### Density and elastic constant C11 of crystals that contain gold

The density and elastic constant C11 given here for 7 crystals that contain gold were obtained by calculation, using r2SCAN+D3(BJ) as implemented in VASP 6.6.1. The mean atomic mass in the table is not a result of the calculations. It follows directly from the chemical formula.

| crystal | structure | density (g/cm³) | mean atomic mass (u) | C11 (GPa) |
|---|---|---|---|---|
| In2Au | antifluorite | 10.17 | 142 | 100 |
| Al2Au | antifluorite | 7.81 | 84 | 167 |
| AuCl | P4_2/ncm | 7.89 | 116 | 27 |
| AuSb2 | fluorite | 9.33 | 147 | 92 |
| AuBr | P4_2/ncm | 8.36 | 138 | 28 |
| AuI | P4_2/ncm | 8.31 | 162 | 26 |
| Ga2Au | antifluorite | 10.01 | 112 | 103 |

Of all crystals in the table, Al2Au has the highest elastic constant C11 (167 GPa) and AuI the lowest (26 GPa). In most cases, a crystal whose elastic constant C11 is higher has a mean atomic mass that is lower, although there are exceptions. In2Au and AuCl go against this tendency. The elastic constant C11 of In2Au (100 GPa) is higher than that of AuCl (27 GPa), yet its mean atomic mass (142 u) is higher than the mean atomic mass of AuCl (116 u). The elastic constant C11 neither rises nor falls steadily along AuCl 27 GPa, AuBr 28 GPa, AuI 26 GPa, even though only one element changes down a group.